The table lists the work function and density of states near the Fermi level of 9 films that contain germanium, calculated at the rev-vdW-DF2 level with VASP. The geometries used here were obtained from an earlier relaxation with PBE.

```
crystal          crystal structure                    film  work function (eV)  DOS within 0.2 eV of the Fermi level (states/eV per atom)
Zr2SiGe(010)                P2_1/m                   5.8 Å                3.98                                                       0.43
W3Si4Ge2(010)                 Fmm2                  20.8 Å                4.57                                                       0.44
HfPtGe2(100)                Pmn2_1                   7.7 Å                4.59                                                       0.65
W2MoSi3Ge3(010)                 Cm                   9.3 Å                4.65                                                       0.62
CoNiGe2(010)                Pmc2_1                  17.9 Å                4.66                                                       0.40
RhGe(001)                     Pnma                   9.7 Å                4.72                                                       0.55
Pd2SiGe(100)                Pmn2_1                   5.2 Å                4.76                                                       0.37
Ge3S2O4(001)                     –   9 Å, S at the surface                4.82                                                       0.08
Ge3Se2O4(001)                    –  9 Å, Se at the surface                5.16                                                       0.36
```

Crystals with a higher density of states near the Fermi level tend to have a smaller work function. A counterexample is given by W2MoSi3Ge3(010) and Zr2SiGe(010). With a density of states near the Fermi level of 0.62 states/eV per atom, W2MoSi3Ge3(010) exceeds Zr2SiGe(010) (0.43 states/eV per atom) in this respect, but its work function, 4.65 eV, is larger than the 3.98 eV found for Zr2SiGe(010).

The mean work function is 4.49 eV for the 4 crystals that contain silicon and 4.79 eV for all others. The largest work function in the table, 5.16 eV, belongs to Ge3Se2O4(001), and the smallest, 3.98 eV, to Zr2SiGe(010).